The following table collects calculated birefringence, electronic permittivity and volume per atom for 12 crystals that contain lithium. We obtain them with r2SCAN+D4 in the unnamed plane-wave code.

| crystal | birefringence, extraordinary less ordinary index | electronic relative permittivity | volume per atom (Å³) |
|---|---|---|---|
| LiF (rock salt) | 0.0000 | 2.00 | 7.883 |
| LiH2N (I-4) | 0.0133 | 2.61 | 7.695 |
| Li4HN (I4_1/a) | -0.1345 | 4.60 | 9.458 |
| LiAlSe2 (I-42d) | 0.0419 | 4.59 | 22.883 |
| Li2O (antifluorite) | 0.0000 | 2.73 | 7.904 |
| LiMg2InS4 (I-42m) | 0.0264 | 4.17 | 22.524 |
| Na3LiF4 (Pm-3m) | 0.0000 | 1.85 | 11.243 |
| LiInSe2 (I-42d) | 0.0722 | 5.36 | 25.959 |
| LiGaSe2 (I-42d) | 0.0815 | 5.35 | 22.989 |
| LiAlS2 (P6_3/mmc) | -0.2758 | 4.55 | 19.268 |
| Li3SI (R3) | 0.0000 | 3.86 | 20.953 |
| NaLi3F4 (Pm-3m) | 0.0000 | 1.93 | 9.231 |

Crystals with a larger volume per atom mostly have a higher electronic permittivity as well. The tendency does not hold for LiMg2InS4 and Li4HN. Although LiMg2InS4 has a larger volume per atom (22.524 Å³ against 9.458 Å³), its electronic permittivity is lower than that of Li4HN (4.17 against 4.60). Crystals that contain selenium, 3 in this table, reach a mean volume per atom of 23.944 Å³, while the others average 12.907 Å³.